**Calculation record: maximum zone-centre phonon frequency without LO shift, shear modulus and transverse speed of sound of crystals of space group I4/mmm**

The following table holds the maximum zone-centre phonon frequency without LO shift, shear modulus and transverse speed of sound of 7 crystals of space group I4/mmm. The values come from calculations in UPET with PET-MAD-S 1.6.

| crystal | max. phonon at Γ, no LO shift (cm⁻¹) | shear modulus (GPa) | transverse speed of sound (km/s) |
|---|---|---|---|
| Y2Sc2InN5 | 634.5 | 122.75 | 4.61 |
| Hf2TaC3 | 619.7 | 164.58 | 3.52 |
| ZrHf3N4 | 514.0 | 129.15 | 3.27 |
| Zr2HfN3 | 490.6 | 133.88 | 3.79 |
| V2In | 324.4 | 64.52 | 2.91 |
| In3AsP2 | 246.5 | 41.30 | 2.58 |
| Li3AuBr4 | 216.8 | 13.61 | 1.64 |

The maximum zone-centre phonon frequency without LO shift ranges from 216.8 cm⁻¹ for Li3AuBr4 to 634.5 cm⁻¹ for Y2Sc2InN5. Crystals with a higher transverse speed of sound tend to have a higher maximum zone-centre phonon frequency without LO shift. Zr2HfN3 and Hf2TaC3 depart from this tendency. The transverse speed of sound of Zr2HfN3 is higher (3.79 km/s against 3.52 km/s), but its maximum zone-centre phonon frequency without LO shift is lower (490.6 cm⁻¹ against 619.7 cm⁻¹). For the 3 crystals that contain nitrogen, the mean maximum zone-centre phonon frequency without LO shift is 546.4 cm⁻¹. The remaining entries average 351.9 cm⁻¹.